This table gives calculated values of the change in volume per atom and distance to the site's neighbours for 13 point defects in crystals that contain selenium, obtained with PBEsol in the unnamed plane-wave code.

```json
[
  {"crystal": "HgSe", "crystal structure": "zinc blende", "defect": "12.5% Al", "change in volume (%)": -1.1, "mean distance to neighbours (Å)": 2.47},
  {"crystal": "Cu2ZnSnSe4", "crystal structure": "I-42m", "defect": "Mg-doped, cell of 40 atoms", "change in volume (%)": -0.7, "mean distance to neighbours (Å)": 2.55},
  {"crystal": "MnSe", "crystal structure": "Immm", "defect": "I-doped, +2% biaxial strain in the (11-20) plane, cell of 36 atoms", "change in volume (%)": 0.2, "mean distance to neighbours (Å)": 2.94},
  {"crystal": "Mg2Zn2SeS3", "crystal structure": "P3m1", "defect": "As-doped, cell of 32 atoms", "change in volume (%)": -0.1, "mean distance to neighbours (Å)": 2.41},
  {"crystal": "Mg6TeSeS4", "crystal structure": "P3m1", "defect": "Cl-doped, cell of 48 atoms", "change in volume (%)": 0.9, "mean distance to neighbours (Å)": 2.66},
  {"crystal": "PdSeS", "crystal structure": "Pca2_1", "defect": "P-doped, cell of 24 atoms", "change in volume (%)": -6.6, "mean distance to neighbours (Å)": 2.33},
  {"crystal": "Cu3PSe4", "crystal structure": "Pmn2_1", "defect": "Hg-doped, cell of 32 atoms", "change in volume (%)": 3.0, "mean distance to neighbours (Å)": 2.66},
  {"crystal": "KMo3Se3", "crystal structure": "P6_3/m", "defect": "S-doped, cell of 28 atoms", "change in volume (%)": -0.5, "mean distance to neighbours (Å)": 2.52},
  {"crystal": "RuTeSe", "crystal structure": "Pmn2_1", "defect": "P-doped, cell of 24 atoms", "change in volume (%)": -0.9, "mean distance to neighbours (Å)": 2.45},
  {"crystal": "ZnCd4Te4Se", "crystal structure": "I-4m2", "defect": "Ga-doped, cell of 50 atoms", "change in volume (%)": 0.0, "mean distance to neighbours (Å)": 2.71},
  {"crystal": "ZnSe", "crystal structure": "wurtzite", "defect": "Pd-doped, cell of 36 atoms", "change in volume (%)": 0.2, "mean distance to neighbours (Å)": 2.47},
  {"crystal": "Ga2HgSe4", "crystal structure": "I-4", "defect": "12.5% Bi", "change in volume (%)": 3.6, "mean distance to neighbours (Å)": 2.76},
  {"crystal": "Ga2Se3", "crystal structure": "I4_1md", "defect": "Sb-doped, cell of 40 atoms", "change in volume (%)": 1.2, "mean distance to neighbours (Å)": 2.63}
]
```

Sorted by change in volume per atom, the crystals fall roughly into the same order by distance to the site's neighbours. A larger change in volume per atom usually comes with a larger distance to the site's neighbours. Hg-doped Cu3PSe4 and I-doped MnSe run against this tendency. Although the change in volume per atom of Hg-doped Cu3PSe4 is larger, 3.0 % as against 0.2 %, its distance to the site's neighbours (2.66 Å) is smaller than that of I-doped MnSe (2.94 Å).

Ga2HgSe4 with 12.5% Bi has the largest change in volume per atom in the table (3.6 %). The smallest change in volume per atom is found for P-doped PdSeS (-6.6 %). Of the crystals in the table, 3 contain sulfur. Their mean change in volume per atom is -1.9 %, against 0.5 % for the remaining crystals.